## Calculated lattice parameter a, density of states near the Fermi level and density of crystals of space group R-3m that contain nickel

Here you find 6 crystals of space group R-3m that contain nickel with their lattice parameter a, density of states near the Fermi level and density, all calculated with revPBE using SIESTA 5.4.2.

```
crystal   a (Å)  DOS within 0.2 eV of the Fermi level (states/eV per atom)  density (g/cm³)
NiRuSi4   3.921                                                      0.355             5.16
AlNi      2.734                                                      0.420             5.61
FeNi      2.548                                                      0.973             8.13
NiSn      3.198                                                      0.823             8.43
Ni2Cu2Ir  2.631                                                      1.141            11.64
NiPt      2.731                                                      1.526            15.23
```

The largest lattice parameter a in the table belongs to NiRuSi4 (3.921 Å), the smallest to FeNi (2.548 Å). I see a tendency for density of states near the Fermi level and lattice parameter a to move in opposite directions, with some exceptions. There are exceptions, such as NiPt and FeNi: NiPt has the higher density of states near the Fermi level (1.526 states/eV per atom against 0.973 states/eV per atom), yet its lattice parameter a is larger (2.731 Å against 2.548 Å).